Calculated values of electron affinity and minimum direct gap for films with (11-20) faces that contain sulfur

The electron affinity and minimum direct gap of 7 films with (11-20) faces that contain sulfur were computed at the HSE06@PBE level with GPAW. The table below gives the results. The calculations used structures relaxed beforehand with r2SCAN.

```
crystal,crystal structure,film,electron affinity (eV),minimum direct gap (eV)
ZnHgS2(11-20),R3m,7.9 Å,4.232,2.3
MgHg2S3(11-20),P3m1,8.2 Å,4.287,2.2
ZnHgSeS(11-20),P3m1,4.1 Å,3.628,3.0
Mg4Se3S(11-20),P-6m2,6.7 Å,2.915,3.2
La2SO2(11-20),P-3m1,4.0 Å,1.363,4.1
RbYS2(11-20),R-3m,4.1 Å,1.854,4.0
CdHgS2(11-20),R3m,4.1 Å,3.893,2.5
```

Listed by increasing electron affinity, the crystals were listed by decreasing minimum direct gap. The mean electron affinity was 4.010 eV for the 4 crystals that contain mercury and 2.044 eV for all other entries. Of all entries, MgHg2S3(11-20) gave the largest electron affinity (4.287 eV) and La2SO2(11-20) the smallest (1.363 eV).